# Crystals of two elements: minimum direct gap and volume per atom

This file covers 9 crystals of two elements. Their minimum direct gap and volume per atom are results of calculations with revPBE+D3 in GPAW 26.7.0, not measured values. The mean atomic mass is not a calculated result. It follows directly from the chemical formula.

| crystal | mean atomic mass (u) | minimum direct gap (eV) | volume per atom (Å³) |
|---|---|---|---|
| AlN (wurtzite) | 20.49 | 4.2 | 10.5 |
| GaN (zinc blende) | 41.87 | 1.6 | 11.9 |
| GaN (wurtzite) | 41.87 | 1.7 | 12.0 |
| BAs (wurtzite) | 42.87 | 2.2 | 13.8 |
| ZnS (wurtzite) | 48.72 | 2.4 | 19.2 |
| AlAs (wurtzite) | 50.95 | 1.8 | 23.1 |
| In2S3 (R-3c) | 65.16 | 0.7 | 22.4 |
| Lu2O3 (P-3m1) | 79.59 | 3.8 | 13.0 |
| ZnTe (wurtzite) | 96.49 | 1.4 | 28.1 |

ZnTe shows the largest volume per atom in the set, 28.1 Å³, while AlN shows the smallest, 10.5 Å³. A larger volume per atom goes, for most of the crystals, with a higher mean atomic mass. One case that departs from this is ZnS, whose volume per atom of 19.2 Å³ exceeds the 13.0 Å³ of Lu2O3, while its mean atomic mass of 48.72 u is lower than the 79.59 u of Lu2O3.